Listed below are the volume per atom and density of 9 crystals that contain yttrium, as obtained from calculations at the PET-MAD-S 1.6 level with UPET 0.3.1. The mean atomic mass is determined by the formula of each crystal and is therefore independent of the calculations.

| crystal | structure | volume per atom (Å³) | density (g/cm³) | mean atomic mass (u) |
|---|---|---|---|---|
| YIn4N5 | I4/m | 13.022 | 7.88 | 62 |
| Y2PF3 | Cmmm | 24.013 | 3.06 | 44 |
| Y3ScAl2N6 | Pmmm | 12.392 | 5.02 | 37 |
| RbYS2 | R-3m | 27.438 | 3.61 | 60 |
| Cs2LiYCl6 | Fm-3m | 28.891 | 3.30 | 57 |
| Y3SiGeF | P-4m2 | 23.745 | 4.50 | 64 |
| Y2TlCuS4 | Cmcm | 23.045 | 5.17 | 72 |
| YScF6 | P-3m1 | 13.314 | 3.86 | 31 |
| YSi | Cmcm | 21.745 | 4.47 | 58 |

YIn4N5 shows the highest density in the set, 7.88 g/cm³, while the lowest density, 3.06 g/cm³, is found for Y2PF3. In the majority of cases, the crystals of higher density are those of smaller volume per atom. One departure from the trend concerns Y3SiGeF and YScF6. With 4.50 g/cm³ against 3.86 g/cm³, Y3SiGeF has the higher density, but its volume per atom (23.745 Å³) is larger than that of YScF6 (13.314 Å³). The atoms of Y3SiGeF are heavier on average than those of YScF6, at 64 u against 31 u. This is why Y3SiGeF has the higher density although its volume per atom is larger.

Calculations of this kind do not establish whether all of these crystals can be made, and some of them exist only on paper.